## Maximum zone-centre phonon frequency without LO shift, elastic constant C33, elastic constant C12 and elastic constant C13 of crystals of space group R3m that contain selenium

The table below lists the maximum zone-centre phonon frequency without LO shift, elastic constant C33, elastic constant C12 and elastic constant C13 of 9 crystals of space group R3m that contain selenium, calculated with SevenNet-l3i5 in SevenNet. These results do not imply that all of the crystals can be prepared. Calculations of this kind are silent on that question, and some of the structures are hypothetical.

```
crystal,"max. phonon at Γ, no LO shift (cm⁻¹)",C33 (GPa),C12 (GPa),C13 (GPa)
CdPbSe2,160,62.18,26.50,28.9
YSbTeSe,164,39.01,99.63,36.9
Zn2Cd2Te3Se,178,72.48,29.91,25.6
MgPbTeSe,190,58.57,32.35,30.1
MgZnSe2,276,81.90,35.11,31.6
Mg2Zn3TeSe4,297,83.62,34.13,29.6
Zn5Cd2SeS6,316,116.93,45.01,41.4
Ge4SeS7,320,95.68,26.87,23.5
Mo4SeS7,390,79.37,60.48,60.2
```

- The maximum zone-centre phonon frequency without LO shift ranges from 160 cm⁻¹ for CdPbSe2 to 390 cm⁻¹ for Mo4SeS7.
- Crystals with a higher maximum zone-centre phonon frequency without LO shift tend to have a higher elastic constant C33 as well.
- Not all crystals follow this pattern. The maximum zone-centre phonon frequency without LO shift is higher for Mo4SeS7 (390 cm⁻¹) than for Mg2Zn3TeSe4 (297 cm⁻¹), whereas the elastic constant C33 of Mo4SeS7 (79.37 GPa) is lower than that of Mg2Zn3TeSe4 (83.62 GPa).
- Those 3 crystals that contain sulfur show a mean maximum zone-centre phonon frequency without LO shift of 342 cm⁻¹, whereas the others show 211 cm⁻¹.